**Effective electron masses of crystals that contain gallium**

For 11 crystals that contain gallium, we calculate the effective electron masses with PBEsol, running the calculations in GPAW 26.7.0, and collect the results in the table below. A prior relaxation with PBE fixes the crystal structures used here. We take the mean atomic mass straight from each formula rather than from the calculations.

| crystal | electron mass (mₑ) | mean atomic mass (u) |
|---|---|---|
| AlGa5As6 (C222) | 0.026 | 69 |
| GaInP2 (P3m1) | 0.063 | 62 |
| Al2Ga3InP6 (Cm) | 0.122 | 47 |
| GaInO3 (R32) | 0.158 | 47 |
| Zn3Al2GaIn3O12 (Cm) | 0.219 | 41 |
| AlGa2InO6 (R3) | 0.231 | 38 |
| AlGa3O6 (R3) | 0.252 | 33 |
| GaBP2 (R3m) | 0.318 | 36 |
| ScGaN2 (Cm) | 0.347 | 36 |
| Al2GaBN4 (Fmm2) | 0.401 | 24 |
| Sc2AlGaO6 (Cm) | 0.526 | 28 |

The table shows an opposing tendency: a larger effective electron mass usually goes with a lower mean atomic mass. The trend does not hold for ScGaN2 and AlGa3O6. The effective electron mass of ScGaN2 (0.347 mₑ) exceeds that of AlGa3O6 (0.252 mₑ), while the mean atomic mass of ScGaN2 (36 u) is higher than the 33 u of AlGa3O6. Among the crystals, 5 contain indium. Their mean effective electron mass is 0.159 mₑ, against 0.312 mₑ for all the others. The largest effective electron mass belongs to Sc2AlGaO6 (0.526 mₑ) and the smallest to AlGa5As6 (0.026 mₑ).

Calculations like these say nothing about whether each crystal can be made, and some of the crystals are purely theoretical.